Volume per atom, shear modulus and bulk modulus for a set of crystals of space group Cm

For 9 crystals of space group Cm, the table gives the volume per atom, shear modulus and bulk modulus as calculated with PET-OMat-S. The calculations were run in UPET 0.3.1.

```json
[
  {"crystal": "Ta5VC2N4", "volume per atom (Å³)": 11.450, "shear modulus (GPa)": 167.55, "bulk modulus (GPa)": 292.47},
  {"crystal": "ScAl3In2N6", "volume per atom (Å³)": 12.957, "shear modulus (GPa)": 72.53, "bulk modulus (GPa)": 152.65},
  {"crystal": "Fe3CoPt3", "volume per atom (Å³)": 13.558, "shear modulus (GPa)": 60.79, "bulk modulus (GPa)": 152.08},
  {"crystal": "Ga4In2AsN5", "volume per atom (Å³)": 14.839, "shear modulus (GPa)": 60.13, "bulk modulus (GPa)": 116.77},
  {"crystal": "NiPd2RuSi8", "volume per atom (Å³)": 15.173, "shear modulus (GPa)": 18.96, "bulk modulus (GPa)": 136.72},
  {"crystal": "Si3Ge8Sn2Pb", "volume per atom (Å³)": 25.690, "shear modulus (GPa)": 33.21, "bulk modulus (GPa)": 51.59},
  {"crystal": "ZnCd9Hg2S12", "volume per atom (Å³)": 25.752, "shear modulus (GPa)": 17.95, "bulk modulus (GPa)": 53.49},
  {"crystal": "AlIn5As3P3", "volume per atom (Å³)": 26.931, "shear modulus (GPa)": 29.65, "bulk modulus (GPa)": 55.83},
  {"crystal": "SnPb5Se3S3", "volume per atom (Å³)": 28.234, "shear modulus (GPa)": 20.83, "bulk modulus (GPa)": 42.00}
]
```

Of all the crystals here, SnPb5Se3S3 has the largest volume per atom (28.234 Å³), while Ta5VC2N4 has the smallest (11.450 Å³). Crystals with a higher bulk modulus mostly have a smaller volume per atom.

AlIn5As3P3 and Si3Ge8Sn2Pb go against this. The bulk modulus of AlIn5As3P3 is higher (55.83 GPa against 51.59 GPa), but its volume per atom is larger than that of Si3Ge8Sn2Pb (26.931 Å³ against 25.690 Å³). For the 3 crystals that contain nitrogen, the average volume per atom is 13.082 Å³. For all the others it is 22.556 Å³.